Sheets that contain iodine: mean nearest-neighbour distance and interlayer binding energy

This table gives calculated values of the mean nearest-neighbour distance and interlayer binding energy for 6 sheets that contain iodine. The calculations used PBE+D3(BJ) as implemented in Quantum ESPRESSO.

```
crystal,form,mean nearest-neighbour distance (Å),binding energy of the two layers (J/m²)
CdI2,"turned 180°, I over I",3.0044,0.136
PbI2,"parallel, I over a deeper I",3.2403,0.195
Cd2AsI,"parallel, I over As",2.6902,0.196
Al2GeI2,"parallel, I over Ge",2.7370,0.278
Zn2PI,"turned 180°, I over I",2.4046,0.320
CuI,"parallel, I over Cu",2.5950,0.328
```

The mean nearest-neighbour distance ranges from 2.4046 Å for Zn2PI to 3.2403 Å for PbI2. There is a tendency for the mean nearest-neighbour distance to be smaller where the interlayer binding energy is higher. The trend does not hold everywhere. Compared with CdI2, PbI2 has a higher interlayer binding energy (0.195 J/m² against 0.136 J/m²), but its mean nearest-neighbour distance is larger (3.2403 Å against 3.0044 Å).